# Calculated volume per atom, density and density of states near the Fermi level of crystals of four elements

The data cover 12 crystals of four elements. Their volume per atom, density and density of states near the Fermi level were computed in CP2K at the optB88-vdW level. The mean atomic mass was taken from the formula, not from the calculations.

```json
[
  {"crystal": "Sr2Ta2GaIr4 (C2/m)", "volume per atom (Å³)": 22.1, "mean atomic mass (u)": 152.9, "density (g/cm³)": 11.49, "DOS within 0.2 eV of the Fermi level (states/eV per atom)": 0.481},
  {"crystal": "PtPbTeSe (P4/mmm)", "volume per atom (Å³)": 26.1, "mean atomic mass (u)": 152.2, "density (g/cm³)": 9.68, "DOS within 0.2 eV of the Fermi level (states/eV per atom)": 0.469},
  {"crystal": "Hg5Te2SeS2 (I4mm)", "volume per atom (Å³)": 26.0, "mean atomic mass (u)": 140.1, "density (g/cm³)": 8.96, "DOS within 0.2 eV of the Fermi level (states/eV per atom)": 0.500},
  {"crystal": "ReWTe3S (P3m1)", "volume per atom (Å³)": 24.9, "mean atomic mass (u)": 130.8, "density (g/cm³)": 8.71, "DOS within 0.2 eV of the Fermi level (states/eV per atom)": 0.411},
  {"crystal": "CdPtTeSe (P4/mmm)", "volume per atom (Å³)": 23.2, "mean atomic mass (u)": 128.5, "density (g/cm³)": 9.18, "DOS within 0.2 eV of the Fermi level (states/eV per atom)": 0.396},
  {"crystal": "HfTaSe2S2 (Pm)", "volume per atom (Å³)": 22.2, "mean atomic mass (u)": 96.9, "density (g/cm³)": 7.26, "DOS within 0.2 eV of the Fermi level (states/eV per atom)": 0.370},
  {"crystal": "Hf2TaNbN4 (Pmm2)", "volume per atom (Å³)": 11.2, "mean atomic mass (u)": 85.9, "density (g/cm³)": 12.76, "DOS within 0.2 eV of the Fermi level (states/eV per atom)": 0.298},
  {"crystal": "ZrTaPb2O6 (P4/mmm)", "volume per atom (Å³)": 14.2, "mean atomic mass (u)": 78.3, "density (g/cm³)": 9.13, "DOS within 0.2 eV of the Fermi level (states/eV per atom)": 0.444},
  {"crystal": "Zr2TaNbN4 (Pmm2)", "volume per atom (Å³)": 11.5, "mean atomic mass (u)": 64.0, "density (g/cm³)": 9.27, "DOS within 0.2 eV of the Fermi level (states/eV per atom)": 0.335},
  {"crystal": "TiTaSn2O6 (Pmm2)", "volume per atom (Å³)": 13.1, "mean atomic mass (u)": 56.2, "density (g/cm³)": 7.12, "DOS within 0.2 eV of the Fermi level (states/eV per atom)": 0.398},
  {"crystal": "Ti2TaNbN4 (Pmm2)", "volume per atom (Å³)": 10.2, "mean atomic mass (u)": 53.2, "density (g/cm³)": 8.65, "DOS within 0.2 eV of the Fermi level (states/eV per atom)": 0.410},
  {"crystal": "Sr2ZrNbO6 (P4/mmm)", "volume per atom (Å³)": 14.0, "mean atomic mass (u)": 45.5, "density (g/cm³)": 5.40, "DOS within 0.2 eV of the Fermi level (states/eV per atom)": 0.215}
]
```

A higher density of states near the Fermi level tends to go with a higher mean atomic mass. The rule does not hold for every pair. Ti2TaNbN4 and Hf2TaNbN4 go against this tendency. Ti2TaNbN4 has the higher density of states near the Fermi level of the two (0.410 states/eV per atom against 0.298 states/eV per atom). Yet its mean atomic mass is lower (53.2 u against 85.9 u). ZrTaPb2O6 and CdPtTeSe form one more exception. With 0.444 states/eV per atom, ZrTaPb2O6 has a higher density of states near the Fermi level than CdPtTeSe with 0.396 states/eV per atom. Even so, ZrTaPb2O6 has a lower mean atomic mass, at 78.3 u against 128.5 u. In the series Ti2TaNbN4 0.410 states/eV per atom, Zr2TaNbN4 0.335 states/eV per atom, Hf2TaNbN4 0.298 states/eV per atom, only one element changes, moving down its group. The density of states near the Fermi level decreases every time. Split the table by whether the crystals contain niobium. The 4 that do have a mean density of states near the Fermi level of 0.315 states/eV per atom. The others average 0.434 states/eV per atom.

Some crystals in this list exist only on paper. The calculations do not show whether they can be made.